## Table of mean nearest-neighbour distance and density for crystals that contain yttrium

This table covers 11 crystals that contain yttrium. Its columns give the mean nearest-neighbour distance and density. The numbers come from PET-MAD-S 1.6 calculations run in UPET. One column is different from the others. The mean atomic mass comes from the formula, not from the calculations.

| crystal | structure | mean nearest-neighbour distance (Å) | mean atomic mass (u) | density (g/cm³) |
|---|---|---|---|---|
| YHf2 | R-3m | 3.15 | 149 | 9.826 |
| YScTa2Ga4As4 | C222 | 2.72 | 90 | 8.396 |
| Y3Ag3SiPb2 | P-62m | 2.86 | 115 | 8.276 |
| YInCu2 | Heusler | 2.86 | 83 | 7.633 |
| NaY2Zn8In | Pmm2 | 2.69 | 70 | 6.231 |
| LuYB4C4 | P4/m | 1.74 | 36 | 5.882 |
| YGe | Cmcm | 2.83 | 81 | 5.866 |
| YSc6Ga3N10 | Pm | 2.14 | 35 | 5.233 |
| LuYSi2O7 | C2 | 1.74 | 39 | 5.113 |
| Y2C | R-3m | 2.48 | 63 | 4.465 |
| YMg | CsCl type | 3.30 | 57 | 3.386 |

There is a tendency in the table. Crystals with a higher mean atomic mass generally show a larger mean nearest-neighbour distance. It holds for most crystals, but not necessarily for all. Not every crystal follows this trend. Compare YScTa2Ga4As4 with YMg. YScTa2Ga4As4 has the higher mean atomic mass of the two, 90 u against 57 u. Yet its mean nearest-neighbour distance is smaller, 2.72 Å against 3.30 Å.